For this report I calculated the ionisation energy and net spin moment per atom of 13 films that contain oxygen with PBE, using VASP, and the results are collected in the table.

```
crystal         crystal structure   film  ionisation energy (eV)  net moment per atom (μB)
CrAuO2(11-20)                R-3m  6.1 Å                   4.368                     0.750
NiWO4(001)                   P2/c  5.0 Å                   6.572                     0.333
La2NiSnO6(010)             P2_1/c  5.8 Å                   4.529                     0.200
CrO2(001)                P4_2/mnm  5.8 Å                   6.396                     0.667
Li2CrO3(001)                 C2/c  9.3 Å                   3.925                     0.333
TiVO4(010)                   Cmmm  6.6 Å                   5.277                     0.167
NaTmO2(001)              I4_1/amd  5.1 Å                   4.153                     0.500
Ni2O3(0001)                  R-3c  4.4 Å                   5.423                     0.400
LiNiO2(100)                  C2/m  9.6 Å                   6.386                     0.256
TiNiO3(10-11)                 R-3  8.4 Å                   5.814                     0.400
VMnO4(001)                 P2_1/c  4.9 Å                   6.428                     0.667
NaGdO2(001)              I4_1/amd  5.3 Å                   4.044                     1.750
Zr3VO8(001)                  Immm  6.8 Å                   4.666                     0.083
```

For these crystals, knowing the ionisation energy does not tell me much about the net spin moment per atom.